The table below lists the volume per atom and bulk modulus of 17 crystals that contain boron, calculated with PBEsol in Quantum ESPRESSO.

| crystal | volume per atom (Å³) | bulk modulus (GPa) |
|---|---|---|
| InBSbP (R3m) | 21.477 | 77.0 |
| Al3BAs2P2 (P3m1) | 19.347 | 87.5 |
| AlGaBP3 (P3m1) | 17.279 | 99.0 |
| GaB3P4 (P-43m) | 13.486 | 139.6 |
| B2TeC (I-42d) | 11.341 | 173.6 |
| MgScB4 (Pmmm) | 9.628 | 176.2 |
| B12SbP (R3m) | 9.447 | 183.5 |
| B2AsN (P-4m2) | 9.419 | 206.1 |
| Zr2VB6 (R-3m) | 9.355 | 257.2 |
| BAsC2 (Pmm2) | 9.182 | 230.1 |
| Mg3TiB8 (P6/mmm) | 9.120 | 176.1 |
| TaMo2B6 (R-3m) | 8.779 | 312.7 |
| ScAlB2N4 (Pm) | 8.498 | 217.5 |
| Ti2MoB6 (R-3m) | 8.399 | 288.1 |
| TaV2B6 (R-3m) | 8.199 | 302.3 |
| MgB2C2 (P-3m1) | 7.342 | 232.2 |
| B4PN3 (Cm) | 7.270 | 284.1 |

Of all entries, TaMo2B6 has the highest bulk modulus and InBSbP the lowest bulk modulus, at 312.7 GPa and 77.0 GPa respectively. Crystals with a larger volume per atom tend to have a lower bulk modulus, although the trend is not without exceptions. TaMo2B6 and MgB2C2 go against this tendency. TaMo2B6 has the larger volume per atom of the two (8.779 Å³ against 7.342 Å³). Yet its bulk modulus is higher: 312.7 GPa against 232.2 GPa. The mean bulk modulus is 145.1 GPa for the 6 entries that contain phosphorus and 233.8 GPa for all other entries. Calculations of this kind do not establish whether all of these crystals can be made, and some of them exist only on paper.